## Computed minimum optical phonon frequency and maximum zone-centre phonon frequency without LO shift for a set of crystals of space group R3m

We report the minimum optical phonon frequency and maximum zone-centre phonon frequency without LO shift of 8 crystals of space group R3m. Every value results from a calculation with PBE+D3(BJ) in VASP 6.6.1.

| crystal | min. optical phonon at Γ (cm⁻¹) | max. phonon at Γ, no LO shift (cm⁻¹) |
|---|---|---|
| SnPbBiP | 27.18 | 342 |
| LiAsO3 | -88.06 | 900 |
| ScSbTe2Se | 46.20 | 243 |
| In4TeSe2S | 19.53 | 244 |
| SbAsTe2Se | 51.53 | 199 |
| SnPbAsP | 32.03 | 359 |
| SnPbSbP | 29.66 | 348 |
| GaInSb2 | 32.17 | 208 |

- The highest minimum optical phonon frequency belongs to SbAsTe2Se (51.53 cm⁻¹) and the lowest minimum optical phonon frequency to LiAsO3 (-88.06 cm⁻¹).
- A higher minimum optical phonon frequency mostly goes with a lower maximum zone-centre phonon frequency without LO shift in this set.
- The trend does not hold for SnPbAsP and In4TeSe2S. Although the minimum optical phonon frequency of SnPbAsP is higher (32.03 cm⁻¹ against 19.53 cm⁻¹), its maximum zone-centre phonon frequency without LO shift is higher (359 cm⁻¹ against 244 cm⁻¹).
- The series SnPbAsP 32.03 cm⁻¹, SnPbSbP 29.66 cm⁻¹, SnPbBiP 27.18 cm⁻¹ differs in one element only, taken down a group, and shows a minimum optical phonon frequency that falls throughout.
- We split the table into the 4 crystals that contain antimony and the others. Their mean minimum optical phonon frequency is 39.89 cm⁻¹ and -2.33 cm⁻¹, respectively.

Negative values in the table stand for imaginary frequencies. Where one appears, the structure does not remain stable in this form.